The following table gives the surface energy and band gap of 15 films that contain indium, as calculated with LDA in VASP 6.6.1.

| crystal | crystal structure | film | surface energy (J/m²) | band gap (eV) |
|---|---|---|---|---|
| In2S3(0001) | R-3c | 11.6 Å | 0.3 | 0.8 |
| InTlSe2(101) | I4/mcm | 5.1 Å | 0.3 | 1.6 |
| In3As2N(11-20) | P3m1 | 8.0 Å | 0.4 | 0.5 |
| GaInAsP(11-20) | R3m | 4.0 Å | 0.6 | 1.6 |
| Al5InSb6(10-10) | P31m | 6.5 Å | 0.7 | 0.5 |
| GaIn2As3(100) | I-4m2 | 8.3 Å | 0.7 | 0.8 |
| GaIn2P3(100) | Imm2 | 4.0 Å | 0.7 | 1.6 |
| AlIn3As4(010) | Cm | 10.5 Å | 0.7 | 0.7 |
| In3AsP2(11-20) | P3m1 | 8.3 Å | 0.7 | 1.1 |
| InCdAg(110) | Fmmm | 7.0 Å | 0.8 | 0.0 |
| InAu3(100) | Pmmn | 7.0 Å | 1.0 | 0.0 |
| InCuO2(11-20) | P6_3/mmc | 4.9 Å | 1.1 | 0.3 |
| ScInN2(100) | C2/m | 20.4 Å | 1.2 | 1.6 |
| In2CoNi(110) | P4/mmm | 4.3 Å | 1.3 | 0.0 |
| ScInO3(10-11) | R-3 | 13.2 Å | 1.9 | 2.4 |

No clear relation between the band gap and the surface energy was evident in this table.